### Calculated band gaps of crystals that contain oxygen

PBE calculations performed in SIESTA provide the band gaps of the 11 crystals that contain oxygen collected here. The mean atomic mass is included for reference. It is derived from the formula rather than from the calculations.

| crystal | structure | mean atomic mass (u) | band gap (eV) |
|---|---|---|---|
| IrRuO3 | R3c | 68.26 | 0.0 |
| ZnCO3 | R-3c | 25.08 | 3.7 |
| AlAgO2 | R-3m | 41.71 | 1.4 |
| AlCdAuO4 | R3m | 57.19 | 0.0 |
| TiAlO3 | R-3 | 24.57 | 0.0 |
| MgTi2O5 | Cmcm | 25.00 | 2.8 |
| CrMoO4 | Cmmm | 35.32 | 0.0 |
| LiTiO2 | R-3m | 21.70 | 0.0 |
| Y3ScO6 | P3m1 | 40.77 | 3.6 |
| RbLaSeO | Pmm2 | 79.84 | 1.2 |
| HfSi2SnO8 | Cmmm | 40.11 | 2.2 |

Band gap and mean atomic mass do not appear to be related in any clear way here.